Using r2SCAN in VASP 6.6.1, we obtain the gap between filled and empty levels and maximum atomic spin moment of 10 point defects in crystals that contain silicon. The table below lists the results.

| crystal | crystal structure | defect | gap between filled and empty levels (eV) | max. spin moment of an atom (μB) |
|---|---|---|---|---|
| Hf2SiSnO8 | I-4m2 | Sn vacancy, cell of 47 atoms | 0.72 | 0.7 |
| LuScSi2O7 | C2 | N-doped, cell of 33 atoms | 2.10 | 0.6 |
| ZnSiO3 | R3m | 4.76% N | 1.54 | 0.6 |
| YSiTe3 | – | Si-on-Te antisite, sheet, cell of 40 atoms | 1.02 | 0.4 |
| Ca2SiO4 | I4/mmm | Sb-doped, cell of 35 atoms | 0.34 | 0.3 |
| Si3N4 | Fd-3m | 3.12% C | 0.00 | 0.3 |
| Si2Ge3SnN8 | Pm | In-doped, cell of 28 atoms | 0.00 | 0.2 |
| SrSiO3 | C2/c | In-doped, cell of 30 atoms | 0.00 | 0.2 |
| Si4SnC5 | I-4m2 | C vacancy (site 1 of 3), cell of 49 atoms | 0.20 | 0.1 |
| Mg2SiSnO6 | R3 | Ga-doped, cell of 40 atoms | 0.00 | 0.1 |

Crystals with a larger maximum atomic spin moment tend to have a larger gap between filled and empty levels as well, though the relation is not strict. Compared with the C vacancy in Si4SnC5, Si3N4 with 3.12% C has a larger maximum atomic spin moment, 0.3 μB against 0.1 μB, but a gap between filled and empty levels that is smaller, 0.00 eV against 0.20 eV.